Calculated change in volume per atom and distance to the site's neighbours for point defects in crystals that contain tungsten

The following table covers 7 point defects in crystals that contain tungsten and gives their change in volume per atom and distance to the site's neighbours as calculated with r2SCAN in VASP.

```
crystal   crystal structure                      defect  change in volume (%)  mean distance to neighbours (Å)
WP2                  Cmc2_1                     12.5% C                 -4.66                             1.86
WC                  WC type   N-doped, cell of 36 atoms                 -0.22                             2.20
TaW2MoN4              P-3m1  Nb-doped, cell of 32 atoms                 -0.01                             2.23
ZrWN2                   P-6                    16.7% Bi                  1.78                             2.36
WSi2                 P6_222                     16.7% S                  2.65                             2.66
WMo4                   C2/m                    12.5% Ta                  1.28                             2.76
TiAl6W                 C2/m  In-doped, cell of 24 atoms                  2.07                             2.84
```

The distance to the site's neighbours and the change in volume per atom mostly increase together across the table. The trend fails for WMo4 with 12.5% Ta against ZrWN2 with 16.7% Bi: WMo4 with 12.5% Ta leads in distance to the site's neighbours (2.76 Å against 2.36 Å), but its change in volume per atom is smaller (1.28 % against 1.78 %). At 2.65 %, the change in volume per atom of WSi2 with 16.7% S is the largest in the set. WP2 with 12.5% C has the smallest, -4.66 %.